# Table of maximum shift of a host atom and gap between filled and empty levels for oxygen interstitials in crystals that contain silicon

14 oxygen interstitials in crystals that contain silicon with their maximum shift of a host atom and gap between filled and empty levels, calculated with PBEsol in VASP 6.6.1.

```json
[
  {"crystal": "Si2GeSnO8", "crystal structure": "Cmm2", "defect": "O interstitial, cell of 25 atoms", "max. shift of a host atom (Å)": 0.622, "gap between filled and empty levels (eV)": 2.67},
  {"crystal": "HfSiO4", "crystal structure": "Cmmm", "defect": "O interstitial, cell of 25 atoms", "max. shift of a host atom (Å)": 0.264, "gap between filled and empty levels (eV)": 2.02},
  {"crystal": "Si3Sn", "crystal structure": "P-4m2", "defect": "O interstitial, cell of 33 atoms", "max. shift of a host atom (Å)": 0.489, "gap between filled and empty levels (eV)": 0.28},
  {"crystal": "Si2GeN4", "crystal structure": "I-42d", "defect": "O interstitial, cell of 29 atoms", "max. shift of a host atom (Å)": 0.518, "gap between filled and empty levels (eV)": 2.67},
  {"crystal": "Zn4SiSnO8", "crystal structure": "I-4", "defect": "O interstitial, cell of 29 atoms", "max. shift of a host atom (Å)": 0.462, "gap between filled and empty levels (eV)": 1.24},
  {"crystal": "HfSi4GeN8", "crystal structure": "I-4", "defect": "O interstitial, cell of 29 atoms", "max. shift of a host atom (Å)": 0.499, "gap between filled and empty levels (eV)": 2.48},
  {"crystal": "Zr2HfSiO8", "crystal structure": "I-4", "defect": "O interstitial, cell of 25 atoms", "max. shift of a host atom (Å)": 0.432, "gap between filled and empty levels (eV)": 4.02},
  {"crystal": "Si", "crystal structure": "Ia-3", "defect": "O interstitial, cell of 33 atoms", "max. shift of a host atom (Å)": 0.421, "gap between filled and empty levels (eV)": 0.00},
  {"crystal": "ScInSi2O7", "crystal structure": "C2", "defect": "O interstitial, cell of 34 atoms", "max. shift of a host atom (Å)": 0.394, "gap between filled and empty levels (eV)": 3.30},
  {"crystal": "Si3SnO8", "crystal structure": "Cmmm", "defect": "O interstitial, cell of 25 atoms", "max. shift of a host atom (Å)": 0.699, "gap between filled and empty levels (eV)": 3.45},
  {"crystal": "SiSn3O8", "crystal structure": "Cmmm", "defect": "O interstitial, cell of 25 atoms", "max. shift of a host atom (Å)": 0.896, "gap between filled and empty levels (eV)": 1.44},
  {"crystal": "Si14GeC", "crystal structure": "P-4m2", "defect": "O interstitial, cell of 33 atoms", "max. shift of a host atom (Å)": 0.454, "gap between filled and empty levels (eV)": 0.19},
  {"crystal": "Si5SnN8", "crystal structure": "R-3m", "defect": "O interstitial, cell of 29 atoms", "max. shift of a host atom (Å)": 0.496, "gap between filled and empty levels (eV)": 2.07},
  {"crystal": "SiGeSn2O8", "crystal structure": "Cmm2", "defect": "O interstitial, cell of 25 atoms", "max. shift of a host atom (Å)": 0.527, "gap between filled and empty levels (eV)": 1.69}
]
```

Gap between filled and empty levels shows no clear dependence on maximum shift of a host atom among these crystals. 7 crystals contain tin. Their mean maximum shift of a host atom is 0.599 Å, that of the others 0.426 Å.